Here we collect 7 crystals with the cubic perovskite structure together with their density of states near the Fermi level and lattice parameter a. Every value was calculated with PBE, using SIESTA.

| crystal | DOS within 0.2 eV of the Fermi level (states/eV per atom) | a (Å) |
|---|---|---|
| BaSnN3 | 1.24 | 4.3393 |
| MoPbO3 | 0.43 | 4.0306 |
| BaMoO3 | 0.40 | 4.0708 |
| KTaS3 | 0.37 | 4.8614 |
| CaVO3 | 0.32 | 3.8045 |
| BaNbO3 | 0.26 | 4.1253 |
| SrTaO3 | 0.23 | 4.0654 |

If we sort the crystals by lattice parameter a, their density of states near the Fermi level follows no clear pattern. The lattice parameter a ranges from 3.8045 Å for CaVO3 up to 4.8614 Å for KTaS3.